Calculated ionisation energy and minimum direct gap for films with (010) faces

Here we look at 11 films with (010) faces. For each one, the table gives the ionisation energy and minimum direct gap, calculated with PBE using SIESTA. These calculations did not relax the structures themselves. The structures had already been relaxed with LDA.

| crystal | crystal structure | film | ionisation energy (eV) | minimum direct gap (eV) |
|---|---|---|---|---|
| ZrHfO4(010) | Pmmn | 7.1 Å | 5.6 | 3.53 |
| ZrO2(010) | P2_1/c | 10.4 Å | 3.3 | 2.35 |
| Ga3AlAs4(010) | Cm | 9.9 Å | 5.1 | 1.66 |
| Al4InSbAs4(010) | Imm2 | 4.1 Å | 5.0 | 1.58 |
| Zn2CdHg2Te5(010) | Cm | 8.8 Å | 5.0 | 1.57 |
| SnSiO4(010) | Cmmm | 9.6 Å | 6.9 | 1.52 |
| Sr3Ca2O5(010) | C2/m | 5.2 Å | 2.3 | 1.40 |
| BaSrCuO3(010) | Imm2 | 8.0 Å | 2.9 | 0.72 |
| Sc2AlIn3N6(010) | C2/m | 9.5 Å | 3.8 | 0.69 |
| Pt2TeSeS2(010) | Cm | 3.8 Å | 4.8 | 0.58 |
| SiGeSnN4(010) | P2_1/m | 7.8 Å | 5.4 | 0.19 |

The crystal with the largest minimum direct gap is ZrHfO4(010) (3.53 eV), and the one with the smallest minimum direct gap is SiGeSnN4(010) (0.19 eV). If we compare the minimum direct gap with the ionisation energy, no clear pattern appears. Knowing one of them here does not tell us much about the other. If we pick out the 5 crystals that contain oxygen, their mean minimum direct gap comes to 1.90 eV. The others have a mean minimum direct gap of 1.04 eV.